## Computed minimum direct gaps for a set of crystals that contain oxygen

The minimum direct gaps shown for these 8 crystals that contain oxygen are calculated values, obtained with LC-ωPBE in VASP. The structures themselves come from an earlier relaxation with HSE06. No calculation is behind the mean atomic mass. The formula of each crystal determines it.

| crystal | mean atomic mass (u) | minimum direct gap (eV) |
|---|---|---|
| Cs2Rb2Br2O (I4/mmm) | 87.51 | 6.528 |
| Rb2K2Br2O (I4/mmm) | 60.71 | 7.381 |
| BaSr3O4 (Pm-3m) | 58.02 | 9.265 |
| Rb2Li2Br2O (I4/mmm) | 51.52 | 8.593 |
| SrSnO3 (Imma) | 50.87 | 9.045 |
| Sr3CaO4 (Pm-3m) | 45.87 | 10.287 |
| Ca2GeO4 (I4/mmm) | 30.97 | 11.279 |
| MgSiO3 (Cmcm) | 20.08 | 13.173 |

Crystals with a larger minimum direct gap tend to have a lower mean atomic mass. One pair that goes against it is BaSr3O4 and Rb2Li2Br2O. Although BaSr3O4 has the larger minimum direct gap, 9.265 eV compared with 8.593 eV, its mean atomic mass of 58.02 u is higher than the 51.52 u of Rb2Li2Br2O.

Splitting the table helps: the 3 entries that contain bromine average 7.501 eV in minimum direct gap, the remaining ones 10.610 eV. Of all the crystals listed, MgSiO3 has the largest minimum direct gap (13.173 eV) and Cs2Rb2Br2O the smallest minimum direct gap (6.528 eV).